**The band gap and maximum atomic spin moment of crystals that contain oxygen**

None of the numbers below were measured. The band gap and maximum atomic spin moment of these 9 crystals that contain oxygen were calculated with B3LYP in the unnamed plane-wave code. These calculations start from structures that had already been relaxed with another method, PBE. Unlike the other properties, the mean atomic mass needs no calculation beyond simple arithmetic, since it comes straight from the formula.

\begin{tabular}{lrrrr}
\hline
crystal & structure & mean atomic mass (u) & band gap (eV) & max. spin moment of an atom (μB) \\
\hline
FeCuC2O6 & R-3 & 23.9 & 0.889 & 3.96 \\
GdSc4In3O12 & P3m1 & 43.7 & 2.810 & 6.79 \\
Gd3Sc4InO12 & P3m1 & 47.9 & 3.665 & 6.80 \\
GdSc2InO6 & P-3m1 & 45.8 & 3.770 & 6.79 \\
CoCO3 & R-3c & 23.8 & 4.382 & 2.63 \\
NiCO3 & R-3c & 23.7 & 5.270 & 1.71 \\
MnCO3 & R-3c & 23.0 & 5.425 & 4.31 \\
GdScO3 & P-3m1 & 50.0 & 5.470 & 6.81 \\
Gd2O3 & P-3m1 & 72.5 & 5.913 & 6.84 \\
\hline
\end{tabular}

Here maximum atomic spin moment and mean atomic mass go hand in hand. Where the maximum atomic spin moment is larger, the mean atomic mass is usually higher too. Compare MnCO3 with CoCO3. MnCO3 has a larger maximum atomic spin moment, 4.31 μB against 2.63 μB, and still its mean atomic mass, at 23.0 u, is lower than that of CoCO3, at 23.8 u. Although the maximum atomic spin moment of GdSc2InO6 (6.79 μB) is close to that of Gd2O3 (6.84 μB), the two differ clearly in mean atomic mass: 45.8 u for GdSc2InO6, 72.5 u for Gd2O3. Split the table in two. The 5 crystals that contain gadolinium average 6.81 μB in maximum atomic spin moment, the others 3.15 μB.